The following table gives calculated values for the maximum gap near the Fermi level, distance to the site's neighbours and change in volume per atom of 9 point defects in crystals that contain silicon. All values come from PBEsol calculations performed in VASP 6.6.1.

```
crystal    crystal structure                                                             defect  max. gap near the Fermi level (eV)  mean distance to neighbours (Å)  change in volume (%)
ZrHfSi2O8              I-4m2                                          B-doped, cell of 36 atoms                                4.48                            1.493                  −1.6
Si4SnC5                  R3m                                         Ga-doped, cell of 40 atoms                                0.80                            1.999                   0.8
Si5SnC6                   Cm                                                            5.56% B                                1.70                            2.007                   1.0
HfSiC2                  P3m1                                         Ga-doped, cell of 36 atoms                                0.58                            2.094                   1.0
ScNbSi2O8              I-4m2                                         Ta-doped, cell of 48 atoms                                2.97                            2.108                   0.0
Mg2SiSnO6                 R3                                         Cu-doped, cell of 40 atoms                                1.90                            2.122                   0.0
SiC                      R3m  In-doped, +2% biaxial strain in the (111) plane, cell of 32 atoms                                1.16                            2.148                   1.0
ZrSiC2                   R3m                                          P-doped, cell of 28 atoms                                0.96                            2.331                   3.5
Na2SiO3               Cmc2_1                                                           8.33% Zn                                3.04                            2.376                   0.2
```

- A larger maximum gap near the Fermi level is usually accompanied by a smaller change in volume per atom in this table.
- Not every pair follows the trend. Si5SnC6 with 5.56% B, whose maximum gap near the Fermi level is larger than that of Ga-doped Si4SnC5 (1.70 eV versus 0.80 eV), has a change in volume per atom of 1.0 %, which is larger than the 0.8 % found for Ga-doped Si4SnC5.
- Similarly, whereas P-doped ZrSiC2 has a larger maximum gap near the Fermi level than Ga-doped HfSiC2 (0.96 eV and 0.58 eV respectively), the change in volume per atom of P-doped ZrSiC2 is larger than that of Ga-doped HfSiC2, with values of 3.5 % and 1.0 %.
- Splitting the table into the 4 crystals that contain oxygen and the remainder gives mean maximum gaps near the Fermi level of 3.10 eV and 1.04 eV, respectively.
- At the upper end of the range of maximum gaps near the Fermi level stands B-doped ZrHfSi2O8 with 4.48 eV, and at the lower end Ga-doped HfSiC2 with 0.58 eV.